The table gives the volume per atom and formation energy calculated for 8 crystals of two elements. The calculations were performed with MACE 0.3.16 at the MACE-MPA-0 level.

```
crystal,volume per atom (Å³),formation energy (eV/atom)
RuO2 (rutile),10.97,-1.17
CO2 (P4_12_12),8.04,-1.01
AlAu (R-3m),17.54,-0.29
CuO2 (Fd-3m),11.62,-0.23
RhRu7 (P-6m2),13.89,0.00
La3Sc (Imm2),33.78,0.06
GeSn (R3m),29.21,0.08
Si3Sn (Fmm2),25.21,0.19
```

A tendency for the volume per atom to be larger in crystals whose formation energy is higher can be seen in the table. This tendency does not hold for Si3Sn and La3Sc. Although Si3Sn has the higher formation energy of the two (0.19 eV/atom against 0.06 eV/atom), its volume per atom, 25.21 Å³, is smaller than that of La3Sc, 33.78 Å³. The 3 crystals that contain oxygen have a mean formation energy of −0.80 eV/atom, compared with 0.01 eV/atom for the others. The lowest formation energy is obtained for RuO2, with −1.17 eV/atom, and the highest for Si3Sn, with 0.19 eV/atom.